Calculated gap between filled and empty levels and maximum atomic spin moment of carbon-doped crystals

The table lists gap between filled and empty levels and maximum atomic spin moment for 9 carbon-doped crystals, calculated with LDA in CP2K. The crystal structures were relaxed with PBEsol beforehand.

| crystal | crystal structure | defect | gap between filled and empty levels (eV) | max. spin moment of an atom (μB) |
|---|---|---|---|---|
| Si5GeN8 | I-4 | C-doped, cell of 28 atoms | 0.671 | 0.69 |
| Si3N4 | I-43d | C-doped, cell of 28 atoms | 0.658 | 0.66 |
| Si3Ge3N8 | Cc | C-doped, cell of 28 atoms | 0.479 | 0.76 |
| Ge3N4 | P6_3/m | C-doped, cell of 28 atoms | 0.413 | 0.78 |
| Si2GeN4 | P2_1/m | C-doped, cell of 28 atoms | 0.407 | 0.73 |
| ScIn3N4 | P-43m | C-doped, cell of 32 atoms | 0.316 | 0.64 |
| V3Ga3N8 | Pm | C-doped, cell of 28 atoms | 0.062 | 0.58 |
| AlBN2 | C222 | C-doped, +3% biaxial strain in the (110) plane, cell of 32 atoms | 0.046 | 0.35 |
| Al2GaN3 | Cmc2_1 | C-doped, cell of 36 atoms | 0.000 | 0.48 |

Of all entries, C-doped Si5GeN8 shows the largest gap between filled and empty levels (0.671 eV) and C-doped Al2GaN3 the smallest (0.000 eV). The data show a tendency for maximum atomic spin moment to increase with gap between filled and empty levels: entries with a larger gap between filled and empty levels mostly have a larger maximum atomic spin moment. The tendency does not hold for C-doped Si5GeN8 compared with C-doped Ge3N4. With gap between filled and empty levels values of 0.671 eV and 0.413 eV, their maximum atomic spin moments are 0.69 μB and 0.78 μB, so the maximum atomic spin moment of C-doped Si5GeN8 is smaller. Likewise, C-doped Si3N4 has a larger gap between filled and empty levels than C-doped Si2GeN4 (0.658 eV against 0.407 eV) and yet a maximum atomic spin moment that is smaller (0.66 μB against 0.73 μB). The 4 crystals that contain silicon have a mean gap between filled and empty levels of 0.554 eV. For the others the mean is 0.167 eV.